# Density and volume per atom of crystals of two elements

Table lists 13 crystals of two elements with density and volume per atom, calculated with LDA in VASP 6.6.1. The mean atomic mass needs no calculation and is given from the formula.

| crystal | density (g/cm³) | mean atomic mass (u) | volume per atom (Å³) |
|---|---|---|---|
| LaMg (CsCl type) | 4.8 | 81.61 | 28.47 |
| CaSe (rock salt) | 4.1 | 59.52 | 24.40 |
| YHg (CsCl type) | 10.1 | 144.75 | 23.90 |
| RuSb2 (Pnnm) | 9.2 | 114.86 | 20.66 |
| PtAs2 (Pa-3) | 10.9 | 114.97 | 17.56 |
| MgTi2 (P6/mmm) | 3.9 | 40.01 | 16.84 |
| CdC2 (I4/mmm) | 5.1 | 45.48 | 14.83 |
| Li2Pt (P6/mmm) | 9.1 | 69.65 | 12.77 |
| ZrCu5 (F-43m) | 8.9 | 68.16 | 12.65 |
| ZnO (P4_2/mnm) | 5.7 | 40.69 | 11.92 |
| ZnF2 (rutile) | 5.2 | 34.46 | 11.08 |
| YbB6 (Pm-3m) | 5.9 | 33.99 | 9.60 |
| MgH2 (P6/mmm) | 1.9 | 8.77 | 7.71 |

Crystals with a higher density mostly have a higher mean atomic mass as well. YbB6 and CaSe go against the trend. Density: 5.9 g/cm³ and 4.1 g/cm³. Mean atomic mass: 33.99 u and 59.52 u, so the mean atomic mass of YbB6 is lower. A larger volume per atom (24.40 Å³ for CaSe, 9.60 Å³ for YbB6) outweighs the heavier atoms of CaSe, so CaSe is the less dense of the two.